Collected here are the mean nearest-neighbour distance and formation energy of 8 crystals that contain iridium. None of the values is taken from experiment, since each was obtained in a PET-OMat-S calculation with UPET.

| crystal | mean nearest-neighbour distance (Å) | formation energy (eV/atom) |
|---|---|---|
| Ir4C (Pm-3m) | 2.2045 | 0.646 |
| Ag4PtIr3 (P-6m2) | 2.7587 | 0.272 |
| PdIr (R-3m) | 2.7149 | 0.107 |
| GaIr (CsCl type) | 2.6483 | -0.379 |
| CoNiIrSi6 (P3m1) | 2.3372 | -0.429 |
| Ni3IrSi3Ge (Pm) | 2.3343 | -0.473 |
| PdIrSiGe (Pmn2_1) | 2.4500 | -0.522 |
| PtIrSi2 (Pmc2_1) | 2.4228 | -0.719 |

No evident connection between the formation energy and the mean nearest-neighbour distance can be read from the table. If only the 4 crystals that contain silicon are considered, the average formation energy is -0.536 eV/atom, whereas the other crystals give an average of 0.162 eV/atom.